**Calculated values: mean nearest-neighbour distance and density of crystals that contain boron**

The following 16 crystals that contain boron are shown with mean nearest-neighbour distance and density. The calculations used r2SCAN and were run in GPAW 26.7.0. The mean atomic mass is not a calculated result. It follows from the formula.

\begin{tabular}{lrrrr}
\hline
crystal & structure & mean nearest-neighbour distance (Å) & mean atomic mass (u) & density (g/cm³) \\
\hline
SiB6 & Pm-3m & 1.852 & 13 & 2.2 \\
B2PN & P-3m1 & 1.925 & 17 & 3.6 \\
B3AsPN & P3m1 & 1.796 & 25 & 4.0 \\
TiMo2B6 & R-3m & 1.943 & 34 & 6.5 \\
Ti5SiB2 & I4/mcm & 2.280 & 36 & 4.5 \\
Mn2B & I4/mcm & 2.111 & 40 & 7.8 \\
Zr2BC2 & I4/mmm & 1.814 & 43 & 6.0 \\
Ag2BC & P-6m2 & 2.056 & 60 & 7.4 \\
ReB2 & P6\_3/mmc & 1.954 & 69 & 12.7 \\
AlIn2BAs4 & Pmm2 & 2.332 & 71 & 5.2 \\
TaNb2B2 & P4/mbm & 2.234 & 78 & 10.2 \\
Ta3NbB4 & Pm-3m & 2.295 & 85 & 11.7 \\
FePtB & Fmmm & 2.296 & 87 & 13.1 \\
InBSb2 & P-4m2 & 2.477 & 92 & 6.0 \\
LaPt2B2C & I4/mmm & 1.962 & 94 & 11.5 \\
Re3B & Cmcm & 2.220 & 142 & 19.3 \\
\hline
\end{tabular}

Most pairs of crystals follow one pattern. The one with the larger mean nearest-neighbour distance also has the higher mean atomic mass. An exception is Ti5SiB2. It has a larger mean nearest-neighbour distance than LaPt2B2C (2.280 Å and 1.962 Å), yet a lower mean atomic mass (36 u and 94 u).